Listed in the table are the band gap, mean nearest-neighbour distance and density of 16 crystals that contain oxygen, computed with BLYP using the unnamed code.

<table>
<tr><th>crystal</th><th>structure</th><th>band gap (eV)</th><th>mean nearest-neighbour distance (Å)</th><th>density (g/cm³)</th></tr>
<tr><td>Hf3SnO8</td><td>P-43m</td><td>3.68</td><td>2.093</td><td>9.271</td></tr>
<tr><td>ZrHf3O8</td><td>P-42m</td><td>4.42</td><td>2.075</td><td>8.814</td></tr>
<tr><td>KTaO3</td><td>cubic perovskite</td><td>2.14</td><td>2.196</td><td>6.668</td></tr>
<tr><td>KLiTa2O6</td><td>Fm-3m</td><td>2.24</td><td>2.178</td><td>6.431</td></tr>
<tr><td>LiTaO3</td><td>cubic perovskite</td><td>2.36</td><td>2.158</td><td>6.190</td></tr>
<tr><td>Sr2HfTiO6</td><td>P4/mmm</td><td>2.39</td><td>2.180</td><td>6.080</td></tr>
<tr><td>Ba2ZrTiO6</td><td>Fm-3m</td><td>2.30</td><td>2.219</td><td>5.866</td></tr>
<tr><td>LaAgO2</td><td>P6_3/mmc</td><td>2.83</td><td>2.182</td><td>5.641</td></tr>
<tr><td>Zn3CdO4</td><td>Pm</td><td>0.42</td><td>2.038</td><td>5.594</td></tr>
<tr><td>Sr2ZrTiO6</td><td>I4/m</td><td>2.58</td><td>2.141</td><td>5.039</td></tr>
<tr><td>ZrO2</td><td>I4_1/amd</td><td>3.85</td><td>2.099</td><td>4.565</td></tr>
<tr><td>Ca2ZrTiO6</td><td>I4/m</td><td>2.83</td><td>2.094</td><td>4.114</td></tr>
<tr><td>MgSiO3</td><td>R-3</td><td>5.78</td><td>1.837</td><td>3.618</td></tr>
<tr><td>GaPO4</td><td>I-4</td><td>4.54</td><td>1.602</td><td>2.808</td></tr>
<tr><td>BPO4</td><td>I-4</td><td>7.19</td><td>1.490</td><td>2.584</td></tr>
<tr><td>AlPO4</td><td>I-4</td><td>5.56</td><td>1.578</td><td>2.026</td></tr>
</table>

Crystals with a larger mean nearest-neighbour distance tend to have a smaller band gap, although the trend is not strict. Look at LaAgO2 and Zn3CdO4 to see that the rule is not strict: LaAgO2 has a larger mean nearest-neighbour distance (2.182 Å against 2.038 Å), but a larger band gap (2.83 eV against 0.42 eV).

Compare BPO4 7.19 eV, AlPO4 5.56 eV, GaPO4 4.54 eV. These crystals differ in one element only, taken from successive periods of the same group, and each step down brings a fall in band gap. Averaged over the 3 crystals that contain phosphorus, the band gap is 5.76 eV. For the remaining crystals the average is 2.91 eV. It is worth knowing that BLYP usually gives band gaps smaller than those found by measurement. BLYP usually gives volumes slightly larger than measured, and so densities that are slightly too low.